## Films that contain niobium and their mean nearest-neighbour distance and work function

The table lists the mean nearest-neighbour distance and work function of 8 films that contain niobium. All values were calculated with PBE in VASP.

```
crystal          crystal structure                    film  mean nearest-neighbour distance (Å)  work function (eV)
Ta2Nb5Mo3(100)                   –  8 Å, Ta at the surface                                 2.71                 3.8
Nb2C(11-20)              CdI2 type                   7.8 Å                                 2.12                 3.4
Zr2NbN3(10-10)               P-3m1                   8.4 Å                                 2.13                 3.7
Nb2MnSi6(001)                 C222                  19.6 Å                                 2.51                 3.8
TaNbTc2(110)               Heusler                   6.8 Å                                 2.69                 4.6
NbZn3(111)                       –  9 Å, Zn at the surface                                 2.63                 4.2
Ti2NbCu3(11-20)                  –  8 Å, Nb at the surface                                 2.52                 3.7
TaNbN(100)                  P4/nmm                   7.9 Å                                 2.13                 3.6
```

The mean nearest-neighbour distance tends to follow the work function. When the work function is larger, the mean nearest-neighbour distance is mostly larger. NbZn3(111) and Ta2Nb5Mo3(100) go against this trend. NbZn3(111) has the larger work function of the two, 4.2 eV against 3.8 eV. Yet its mean nearest-neighbour distance is smaller: 2.63 Å against 2.71 Å. The work function ranges from 3.4 eV for Nb2C(11-20) to 4.6 eV for TaNbTc2(110).